Calculated minimum direct gaps in crystals of three elements

Here 19 crystals of three elements are listed with minimum direct gaps. These values were calculated in GPAW with HSE06@PBE. Relaxation of the structures was done separately, with PBEsol. The mean atomic mass is not a calculated result. It follows from the formula.

```
crystal            mean atomic mass (u)  minimum direct gap (eV)
Pb2TeS (R-3m)                     143.5                    0.836
CsLaTe2 (R-3m)                    131.8                    2.699
ZnCd2Te3 (Imm2)                   112.2                    1.626
Lu2CdSe4 (spinel)                 111.2                    1.477
Hf3SnSe8 (P-4)                    107.2                    2.447
Au2GeO2 (C2/c)                     99.7                    1.560
Sr2AsI (R-3m)                      94.3                    2.286
AlAuS3 (Cc)                        64.0                    1.319
Zr3HfS8 (Pm)                       59.1                    2.097
HfSiC2 (R3m)                       57.6                    2.119
GaAl3As4 (Cm)                      56.3                    2.138
KSbO2 (C2/c)                       48.2                    2.869
MgGeS3 (R-3)                       38.6                    1.916
MgSnO3 (R-3)                       38.2                    4.587
KYF4 (R-3m)                        34.0                    9.449
CaAl2S4 (spinel)                   31.8                    3.624
KBrF6 (R-3)                        29.1                    5.261
Ca3NF3 (Pm-3m)                     27.3                    3.441
NaClF2 (R-3m)                      24.1                    5.325
```

- The minimum direct gap is largest for KYF4 (9.449 eV). It is smallest for Pb2TeS (0.836 eV).
- In most pairs of crystals, the one with the higher mean atomic mass has the smaller minimum direct gap.
- One exception is CsLaTe2. Its mean atomic mass of 131.8 u exceeds the 64.0 u of AlAuS3. Its minimum direct gap, 2.699 eV, is nevertheless larger than the 1.319 eV of AlAuS3.
- The tendency also fails for Hf3SnSe8 and MgGeS3. Hf3SnSe8 has the higher mean atomic mass, with 107.2 u compared with 38.6 u. Its minimum direct gap of 2.447 eV is nonetheless larger than the value of 1.916 eV for MgGeS3.